## Computed defect formation energy, maximum shift of a host atom and maximum gap near the Fermi level for point defects in crystals that contain carbon

In VASP 6.6.1, with PBE, the defect formation energy, maximum shift of a host atom and maximum gap near the Fermi level were calculated for 8 point defects in crystals that contain carbon, and the table reports the results.

| crystal | crystal structure | defect | defect formation energy (eV) | max. shift of a host atom (Å) | max. gap near the Fermi level (eV) |
|---|---|---|---|---|---|
| HfSiC2 | P3m1 | Hf vacancy (site 3 of 3), cell of 35 atoms | 7.88 | 0.1 | 0.5 |
| SiSnC2 | P-4m2 | Si vacancy, cell of 31 atoms | 7.34 | 0.4 | 0.8 |
| Si4SnC5 | R3m | Cu interstitial, cell of 31 atoms | 5.18 | 0.1 | 0.5 |
| Si3SnC4 | P-43m | C-on-Si antisite, cell of 32 atoms | 4.25 | 0.2 | 1.7 |
| ZnCdC2O6 | R-3 | C interstitial, cell of 41 atoms | 4.07 | 0.9 | 2.0 |
| CaCN2 | R-3m | N-on-C antisite, cell of 32 atoms | 3.63 | 0.0 | 3.2 |
| SiC | P3m1 | C vacancy (site 4 of 5), cell of 39 atoms | 3.45 | 0.1 | 0.6 |
| HfC | P6_3mc | H interstitial, cell of 33 atoms | 0.30 | 0.2 | 0.7 |

No clear link between the maximum gap near the Fermi level and the maximum shift of a host atom appears among these crystals. At 0.9 Å, the maximum shift of a host atom of the C interstitial in ZnCdC2O6 is the largest in the set. That of the N-on-C antisite in CaCN2, 0.0 Å, is the smallest.

All defects are taken as neutral, with energies referred to atoms exchanged with the pure elements.